Computed formation energy and mean nearest-neighbour distance for a set of crystals of three elements

Listed in the table are the formation energy and mean nearest-neighbour distance of 7 crystals of three elements, computed with PET-OMAD-S using the UPET code. Unlike the other columns, the mean atomic mass needs no calculation of this kind, since it is fixed by the formula.

| crystal | structure | formation energy (eV/atom) | mean atomic mass (u) | mean nearest-neighbour distance (Å) |
|---|---|---|---|---|
| Nb2SnC | P6_3/mmc | -0.53 | 79.1 | 2.3798 |
| NaBiS2 | P-6m2 | -0.44 | 74.0 | 2.6269 |
| Ga4As3P | Amm2 | -0.33 | 66.8 | 2.4040 |
| Ti4SiC | Imma | -0.31 | 38.6 | 2.1858 |
| ScBN2 | R3m | -0.80 | 20.9 | 1.7031 |
| MgSnAs2 | R3m | -0.22 | 73.2 | 2.5824 |
| Ga2In3N5 | Cm | -0.21 | 55.4 | 2.0093 |

Of all the crystals in the table, Ga2In3N5 has the highest formation energy, at -0.21 eV/atom, and ScBN2 the lowest formation energy, at -0.80 eV/atom. The formation energy and the mean nearest-neighbour distance seem to vary independently in this set of crystals, with no clear pattern linking them.